**Computed density of states near the Fermi level and work function for films that contain antimony**

Using CP2K 2026.2 and LDA, we obtained the density of states near the Fermi level and work function of 10 films that contain antimony, listed in the table that follows. The crystal structures had been relaxed with r2SCAN before these calculations.

| crystal | crystal structure | film | DOS within 0.2 eV of the Fermi level (states/eV per atom) | work function (eV) |
|---|---|---|---|---|
| Cu3SbTe4(100) | I-42m | 15.1 Å | 0.55 | 5.09 |
| NiCuSb2(11-20) | P-3m1 | 4.0 Å | 0.54 | 4.42 |
| In3SbTe2(100) | Immm | 6.5 Å | 0.55 | 4.55 |
| NiSbS(001) | P2_13 | 8.8 Å | 0.46 | 4.76 |
| Zr6ZnSb2(10-10) | P-62m | 6.6 Å | 1.45 | 3.99 |
| KNi2Sb2P2(100) | Immm | 15.7 Å | 0.47 | 4.11 |
| La2SbTe3(100) | P4/nmm | 6.6 Å | 0.62 | 4.38 |
| TiSb2(101) | I4/mcm | 8.7 Å | 0.69 | 4.45 |
| In2Ni3Sb2(001) | C2/m | 14.9 Å | 0.39 | 4.13 |
| NiSb2(010) | Pnnm | 15.7 Å | 0.49 | 4.64 |

The density of states near the Fermi level ranges from 0.39 states/eV per atom for In2Ni3Sb2(001) to 1.45 states/eV per atom for Zr6ZnSb2(10-10). We find no clear relation between the density of states near the Fermi level and the work function in this table. The mean density of states near the Fermi level is 0.47 states/eV per atom among the 5 entries that contain nickel and 0.77 states/eV per atom among those that do not.